This brief covers 9 crystals that contain aluminium. For each, it gives Young's modulus, effective electron mass and mean nearest-neighbour distance. The values come from PBE calculations run in GPAW.

```
crystal             Young's modulus (GPa)  electron mass (mₑ)  mean nearest-neighbour distance (Å)
AlIn2N3 (I-4m2)                    176.53                0.07                                2.055
Al3AsP2 (Pmm2)                     111.77                0.31                                2.404
Al4SbP3 (Amm2)                     102.76                0.31                                2.425
AlGa5As6 (C222)                     98.65                0.03                                2.491
Al2SbAs (R3m)                       83.28                0.08                                2.541
AlGaH6 (Imma)                       69.15                0.37                                1.741
Al2GaInSb4 (I-42m)                  67.02                0.03                                2.708
LiAlS2 (R3m)                        49.23                0.27                                2.247
Li2Al2SeS3 (Pm)                     44.28                0.26                                2.266
```

There is no clear pattern between the Young's modulus and the mean nearest-neighbour distance in this data. The highest Young's modulus belongs to AlIn2N3, at 176.53 GPa. The lowest belongs to Li2Al2SeS3, at 44.28 GPa.